Computed mean nearest-neighbour distance, Young's modulus and bulk modulus for crystals that contain palladium

Calculations with PET-OMat-S, run in UPET, supply the mean nearest-neighbour distance, Young's modulus and bulk modulus of the 14 crystals that contain palladium in the table.

```
crystal,structure,mean nearest-neighbour distance (Å),Young's modulus (GPa),bulk modulus (GPa)
PdPtIr2Si4,Pm,2.42,213.6,185.7
NiPd2PtSi2Ge2,Pm,2.44,138.3,139.6
Pd5Pt3Si8,Cm,2.44,166.2,153.8
Fe3Pd,P-3m1,2.50,214.0,141.4
Pd6Si2Ge,P-6,2.51,133.6,165.3
Ni3Pd,Cu3Au type,2.57,210.1,187.8
Fe2Pd,Fmmm,2.61,57.8,150.3
MnFe2PdPt2,P4/mmm,2.69,183.1,162.8
InCuAgPd,P3m1,2.72,66.0,91.1
MnPd2Sb,Pm-3m,2.74,57.2,113.1
Na4PdPtAs4,C2/m,2.74,32.3,28.8
LiPd2Sb,Heusler,2.76,73.4,100.5
Pd5Pb3,Pbam,2.79,38.1,73.3
ZrHfAlPd,F-43m,2.89,9.5,109.2
```

The table shows a tendency for the Young's modulus to increase along with the bulk modulus. One exception involves Pd6Si2Ge and Fe3Pd. Although Pd6Si2Ge has the higher bulk modulus, with 165.3 GPa against 141.4 GPa, its Young's modulus of 133.6 GPa is lower than that of Fe3Pd, 214.0 GPa. A mean bulk modulus of 161.1 GPa characterizes the 4 crystals that contain silicon, while the remaining crystals average 115.8 GPa. Of all entries, Ni3Pd shows the highest bulk modulus (187.8 GPa), while Na4PdPtAs4 shows the lowest (28.8 GPa).